The table lists the density, volume per atom and band gap of 7 crystals that contain iodine, calculated with PBE in CP2K 2026.2. The mean atomic mass column is derived from the formula, not from the calculations.

```
crystal      structure  density (g/cm³)  volume per atom (Å³)  band gap (eV)  mean atomic mass (u)
Ba2SI2            Ibam            4.007                46.457           2.81                 112.1
AgI          CsCl type            6.658                29.277           0.00                 117.4
Cs4SnPb3I12       I4/m            4.583                50.630           1.26                 139.7
LiI           wurtzite            3.311                33.561           4.21                  66.9
CsPbIF2           Pmmm            5.087                32.969           2.90                 101.0
Cs4SnPI3         P-6m2            3.228                60.697           0.00                 118.0
TlI          CsCl type            6.890                39.920           1.83                 165.6
```

Most crystals with a higher mean atomic mass show a smaller band gap. Compared with AgI, TlI goes against the tendency. Its mean atomic mass is higher (165.6 u against 117.4 u), but its band gap is larger (1.83 eV against 0.00 eV).